### The volume per atom, formation energy, density and band gap of crystals of space group P-4m2

The following table contains the volume per atom, formation energy, density and band gap of 10 crystals of space group P-4m2. None of the values are measured. They were obtained from calculations with r2SCAN in the unnamed code.

\begin{tabular}{lrrrr}
\hline
crystal & volume per atom (Å³) & formation energy (eV/atom) & density (g/cm³) & band gap (eV) \\
\hline
LuNbO4 & 11.18 & -3.2217 & 8.2 & 1.76 \\
RhIrMo6 & 15.26 & -0.0451 & 11.8 & 0.00 \\
NbPt2Mo5 & 15.78 & -0.1706 & 12.7 & 0.00 \\
TiTlCuN2 & 16.46 & -0.3782 & 6.9 & 0.00 \\
ZrTiCo2Sb2 & 17.70 & -0.7067 & 7.8 & 1.12 \\
La2Ti3AuSi4 & 19.72 & -0.7318 & 6.2 & 0.00 \\
Zn3CdS4 & 20.90 & -0.9417 & 4.3 & 2.23 \\
SiGe2Pb & 26.01 & 0.2023 & 6.1 & 0.00 \\
Al2GaTlSb4 & 31.09 & -0.1532 & 5.4 & 0.29 \\
Cs2Pb2Br3Cl3 & 39.28 & -1.6751 & 4.3 & 2.22 \\
\hline
\end{tabular}

In general, the formation energy is lower where the band gap is larger, with some exceptions. The comparison of Al2GaTlSb4 with La2Ti3AuSi4 runs against this pattern. Although Al2GaTlSb4 has a larger band gap (0.29 eV versus 0.00 eV), its formation energy of -0.1532 eV/atom is higher than that of La2Ti3AuSi4 (-0.7318 eV/atom). Calculations of this kind do not show whether all of these crystals can be made, and some of them exist only on paper.